Lattice parameter a and Young's modulus for a set of crystals of space group P-4m2 that contain arsenic

The table lists lattice parameter a and Young's modulus for 7 crystals of space group P-4m2 that contain arsenic. All values were calculated with LDA in SIESTA.

| crystal | a (Å) | Young's modulus (GPa) |
|---|---|---|
| B2AsN | 2.96 | 427.8 |
| B2AsP | 3.28 | 328.8 |
| B2SbAs | 3.53 | 239.6 |
| AlBAs2 | 3.64 | 157.2 |
| Ga2AsP | 3.91 | 123.1 |
| Al2AsP | 3.93 | 111.1 |
| In2AsP | 4.22 | 79.4 |

Ranking by lattice parameter a reproduces the ranking by Young's modulus in reverse, with no exception. Averaged over the 4 crystals that contain boron, the Young's modulus is 288.4 GPa. Over the remaining crystals it is 104.5 GPa. B2AsN has the highest Young's modulus in the table, at 427.8 GPa. In2AsP has the lowest, at 79.4 GPa. No monotonic trend in Young's modulus is found down the group: B2AsP 328.8 GPa, Al2AsP 111.1 GPa, Ga2AsP 123.1 GPa, In2AsP 79.4 GPa.